Below are the transverse speed of sound and minimum direct gap of 7 crystals of space group P4_2/mnm. All values were calculated with PBEsol in Quantum ESPRESSO.

| crystal | transverse speed of sound (km/s) | minimum direct gap (eV) |
|---|---|---|
| InP | 2.2 | 0.707 |
| ZnO | 2.4 | 0.721 |
| Ge | 2.7 | 0.848 |
| GaN | 3.9 | 1.894 |
| AlN | 5.6 | 3.755 |
| SiO2 | 7.1 | 5.391 |
| BeO | 6.6 | 7.138 |

SiO2 has the highest transverse speed of sound in the table, 7.1 km/s, and InP has the lowest, 2.2 km/s. The minimum direct gap and the transverse speed of sound tend to rise together: a larger minimum direct gap usually goes with a higher transverse speed of sound. Compared with SiO2, BeO has a larger minimum direct gap (7.138 eV against 5.391 eV) but a lower transverse speed of sound (6.6 km/s against 7.1 km/s), which runs against the trend. Grouping the crystals shows that the 3 which contain oxygen reach a mean transverse speed of sound of 5.4 km/s, against 3.6 km/s for the others.